## Summary of minimum direct gaps for crystals of two elements

The following table summarises minimum direct gaps for 7 crystals of two elements. The values were computed in FLEUR at the PBEsol level. The crystal structures had been relaxed beforehand with LDA. Mean atomic masses were determined from the formulae and are not outputs of the calculations.

```
crystal            mean atomic mass (u)  minimum direct gap (eV)
Al2O3 (R-3c)                         20                     6.31
AlN (NiAs type)                      20                     5.36
NaF (P6_3/mmc)                       21                     5.78
BAs (zinc blende)                    43                     3.27
Y2O3 (P-3m1)                         45                     4.71
K2Te (P6_3/mmc)                      69                     1.67
AgCl (rock salt)                     72                     3.23
```

On the whole, the mean atomic mass is lower where the minimum direct gap is larger, although the tendency is not strict. The tendency does not hold for NaF compared with AlN. With minimum direct gap values of 5.78 eV and 5.36 eV, their mean atomic masses are 21 u and 20 u, so the mean atomic mass of NaF is higher.